Calculations with r2SCAN in VASP give the outward shift of the neighbours and maximum gap near the Fermi level of the 19 point defects in crystals that contain aluminium shown in the table.

```
crystal,crystal structure,defect,mean outward shift of neighbours (Å),max. gap near the Fermi level (eV)
AlBAs2,I2_12_12_1,"As vacancy (site 3 of 3), cell of 31 atoms",0.45,0.51
MgZnAl2Ga2O8,Imm2,"Mg-on-Ga antisite, cell of 28 atoms",0.05,4.41
AlGaIn2O6,Cm,"O vacancy (next to 1 Al and 2 Ga), cell of 29 atoms",-0.05,2.34
AlGaInAs3,Imm2,"Al vacancy, cell of 29 atoms",-0.18,0.82
YScAlInN4,P2/m,"Sc-on-Al antisite, cell of 32 atoms",0.07,1.63
Al2GaInO6,R3,"Ga-on-Al antisite (site 2 of 2), cell of 40 atoms",0.05,3.88
AlBN2,P3m1,"N-on-Al antisite, cell of 36 atoms",-0.08,2.31
Zn2AlGa3O8,R-3m,"Zn-on-Ga antisite, cell of 28 atoms",0.05,2.96
GaAlP2,Cm,"P vacancy (site 3 of 6), cell of 35 atoms",-0.17,0.69
AlGaInN3,P3m1,"Al-on-Ga antisite, cell of 24 atoms",-0.05,1.29
Al2In4SbAs5,Cm,"In-on-Al antisite (next to 4 As), cell of 36 atoms",0.14,0.57
Al3SbAs2,I-4m2,"As vacancy, cell of 29 atoms",-0.22,0.23
AlIn4As5,Cm,"As vacancy (site 1 of 5), cell of 29 atoms",-0.19,0.63
Al5As3P2,R3m,"As-on-P antisite (site 1 of 2), cell of 40 atoms",0.05,1.67
AlGa2As3,Cmc2_1,"Ga vacancy, cell of 35 atoms",-0.12,1.22
Al2SiO5,P-1,"Al vacancy (site 4 of 4), cell of 31 atoms",0.14,5.54
Al2GaIn3N6,Cm,"In vacancy (site 3 of 3), cell of 23 atoms",0.12,0.44
Al2GaSbAs2,P3m1,"Ga-on-Al antisite (next to 1 As and 3 Sb), cell of 24 atoms",-0.01,0.32
AlGa2InO6,R3,"Ga-on-In antisite, cell of 40 atoms",-0.11,3.35
```

Among these crystals the outward shift of the neighbours is largest for the As vacancy in AlBAs2 (0.45 Å) and smallest for the As vacancy in Al3SbAs2 (-0.22 Å). The maximum gap near the Fermi level of these crystals shows no clear dependence on their outward shift of the neighbours.